## Calculated ionisation energy, electron affinity and minimum direct gap for films that contain gallium

Using VASP with HSE06, the ionisation energy, electron affinity and minimum direct gap were calculated for 16 films that contain gallium, and the results are collected in the table below. The crystal structures used here had been relaxed beforehand with a different method, PBEsol.

| crystal | crystal structure | film | ionisation energy (eV) | electron affinity (eV) | minimum direct gap (eV) |
|---|---|---|---|---|---|
| LiGaO2(001) | I4_1/amd | 10.7 Å | 6.75 | 3.50 | 3.8 |
| AlGa2Sb3(100) | Imm2 | 4.3 Å | 5.35 | 3.51 | 2.0 |
| AlGaInSb3(11-20) | P3m1 | 4.4 Å | 5.34 | 3.55 | 1.9 |
| GaInSbP(11-20) | P3m1 | 8.4 Å | 5.34 | 3.61 | 1.9 |
| GaInAs2(100) | – | 12 Å, As at the surface | 5.37 | 3.73 | 1.6 |
| Ga10Hg5Te4Se6(010) | – | 9 Å, Te at the surface | 5.02 | 3.84 | 1.2 |
| AlGa2BAs4(11-20) | P3m1 | 9.6 Å | 5.39 | 3.85 | 1.7 |
| AlGa2As3(11-20) | P3m1 | 8.0 Å | 5.54 | 3.86 | 2.1 |
| AlGaInP3(11-20) | P3m1 | 7.9 Å | 5.91 | 3.88 | 2.3 |
| Ga10Hg5Se6S4(010) | – | 9 Å, S at the surface | 5.29 | 3.90 | 1.6 |
| Al2GaSb3(010) | Imm2 | 13.0 Å | 5.12 | 3.91 | 1.8 |
| Al2GaP3(11-20) | P3m1 | 7.7 Å | 6.13 | 4.10 | 2.3 |
| GaAgTe2(110) | I-42d | 6.7 Å | 5.77 | 4.31 | 1.6 |
| GaAlAs2(11-20) | P3m1 | 6.0 Å | 5.81 | 4.33 | 2.0 |
| Ga3SbAs2(11-20) | P3m1 | 6.2 Å | 5.25 | 4.55 | 1.0 |
| AlGa4As4P(100) | I-4m2 | 6.0 Å | 5.54 | 4.74 | 1.3 |

Crystals with a larger minimum direct gap mostly have a higher ionisation energy as well, although this is a tendency and not a strict rule. An exception is AlGa2Sb3(100): its minimum direct gap is larger than that of GaAgTe2(110) (2.0 eV against 1.6 eV), yet its ionisation energy is lower (5.35 eV against 5.77 eV).